# Table of minimum direct gap and ionisation energy: films that contain oxygen

I used SIESTA with PBEsol to calculate the minimum direct gap and ionisation energy of the 9 films that contain oxygen in this table. The structures were relaxed beforehand with LDA, not with the method used here.

| crystal | crystal structure | film | minimum direct gap (eV) | ionisation energy (eV) |
|---|---|---|---|---|
| KScO2(11-20) | R-3m | 7.9 Å | 3.108 | 3.469 |
| LaYSc2O6(010) | Cm | 5.1 Å | 3.356 | 3.968 |
| Au4S3O3(100) | C2 | 12.9 Å | 0.290 | 5.791 |
| ScInO3(10-11) | R-3 | 13.2 Å | 2.588 | 5.929 |
| NaNbO3(11-20) | R3c | 10.8 Å | 2.551 | 6.353 |
| MgSiO3(001) | Pnma | 9.5 Å | 3.599 | 6.695 |
| YTaO4(010) | P2/c | 5.4 Å | 4.728 | 7.492 |
| ZrSiO4(110) | I4_1/amd | 7.0 Å | 4.361 | 7.661 |
| HfSiO4(110) | I4_1/amd | 4.6 Å | 4.107 | 7.745 |

Sorting by ionisation energy roughly sorts by minimum direct gap too, since higher ionisation energies tend to come with larger minimum direct gaps. I note NaNbO3(11-20) against LaYSc2O6(010) as an exception: the ionisation energy is 6.353 eV vs. 3.968 eV, so the ionisation energy of NaNbO3(11-20) is higher, while its minimum direct gap, 2.551 eV, is smaller than the 3.356 eV I get for LaYSc2O6(010). I see the same break in the pattern for Au4S3O3(100) compared with KScO2(11-20). Au4S3O3(100) has a higher ionisation energy, 5.791 eV to 3.469 eV, while its minimum direct gap (0.290 eV) is smaller than that of KScO2(11-20) (3.108 eV). I get the highest ionisation energy for HfSiO4(110), at 7.745 eV, and the lowest ionisation energy for KScO2(11-20), at 3.469 eV.